## Density and mean nearest-neighbour distance of elemental crystals

The following table summarizes the density and mean nearest-neighbour distance of 10 elemental crystals, as calculated with the chgnet package at the CHGNet 0.3.0 level.

\begin{tabular}{lrr}
\hline
crystal & density (g/cm³) & mean nearest-neighbour distance (Å) \\
\hline
Cu (hcp) & 8.935 & 2.5467 \\
Li (hcp) & 0.559 & 3.0734 \\
Mg (P6\_3/mmc) & 1.760 & 3.1785 \\
Zr (P6/mmm) & 6.539 & 2.9911 \\
Mn (bcc) & 8.336 & 2.4225 \\
Sn (Pm-3m) & 6.329 & 3.1463 \\
Sr (hcp) & 2.653 & 4.2646 \\
Mn (Fmmm) & 8.333 & 2.4222 \\
Ir (Fd-3m) & 20.380 & 2.6984 \\
Ni (hcp) & 9.078 & 2.4751 \\
\hline
\end{tabular}

On the whole, crystals with a larger mean nearest-neighbour distance are found to have a lower density. Contrary to this tendency, Ir has a larger mean nearest-neighbour distance than Mn (Fmmm) (2.6984 Å against 2.4222 Å), while its density is higher (20.380 g/cm³ against 8.333 g/cm³). The density ranges from 0.559 g/cm³ for Li to 20.380 g/cm³ for Ir.